## Calculated minimum direct gap, minimum optical phonon frequency and maximum zone-centre phonon frequency without LO shift for crystals of space group P-6m2

The following minimum direct gap, minimum optical phonon frequency and maximum zone-centre phonon frequency without LO shift of 8 crystals of space group P-6m2 were calculated with the unnamed plane-wave code at the r2SCAN+rVV10 level.

| crystal | minimum direct gap (eV) | min. optical phonon at Γ (cm⁻¹) | max. phonon at Γ, no LO shift (cm⁻¹) |
|---|---|---|---|
| InTe | 0.75 | 16.85 | 206.25 |
| W3MoS8 | 1.55 | 17.50 | 472.60 |
| InSe | 0.80 | 18.22 | 228.47 |
| InS | 1.21 | 21.61 | 296.34 |
| MoTeSe | 0.54 | 24.51 | 340.60 |
| WMoS4 | 1.58 | 27.81 | 472.02 |
| WMoO4 | 1.46 | 27.87 | 749.47 |
| Sc5AlN6 | 1.85 | 141.19 | 795.44 |

As a rule, though not strictly, maximum zone-centre phonon frequencies without LO shift and minimum direct gaps rise together in this table. Compare MoTeSe with InSe: the maximum zone-centre phonon frequency without LO shift is 340.60 cm⁻¹ against 228.47 cm⁻¹, while the minimum direct gap is 0.54 eV against 0.80 eV, so the minimum direct gap of MoTeSe is smaller despite its higher maximum zone-centre phonon frequency without LO shift. The minimum direct gap ranges from 0.54 eV for MoTeSe to 1.85 eV for Sc5AlN6.